# Computed change in volume per atom, distance to the site's neighbours and substitution energy for point defects in crystals that contain nitrogen

Computed with PET-MAD-S 1.6 (UPET 0.3.1): change in volume per atom, distance to the site's neighbours and substitution energy for 6 point defects in crystals that contain nitrogen.

```
crystal    crystal structure                      defect  change in volume (%)  mean distance to neighbours (Å)  substitution energy (eV)
TiTaNb2N4               P3m1  Zr-doped, cell of 32 atoms                   0.8                            2.233                      −1.1
ZrHfNbN3                Imm2  Sc-doped, cell of 30 atoms                  −0.5                            2.243                      −1.1
ZrHfN                 Pmn2_1  Ta-doped, cell of 24 atoms                  −1.3                            2.196                       0.6
In4SbP2N               P-4m2  Ge-doped, cell of 32 atoms                   0.7                            2.542                       1.2
NbN                NiAs type  Al-doped, cell of 36 atoms                  −1.2                            2.164                       1.3
HfTaN2                 P-6m2  Se-doped, cell of 36 atoms                   4.4                            2.450                       5.4
```

Where the distance to the site's neighbours is larger, the change in volume per atom is mostly larger as well. Compare Sc-doped ZrHfNbN3 and Zr-doped TiTaNb2N4: the distance to the site's neighbours of Sc-doped ZrHfNbN3 is larger (2.243 Å against 2.233 Å), while its change in volume per atom is smaller (−0.5 % against 0.8 %). Split the table: the 3 crystals that contain niobium average 2.213 Å in distance to the site's neighbours, the others 2.396 Å. These are neutral defects. Atoms added or removed are taken from or put into the pure elements.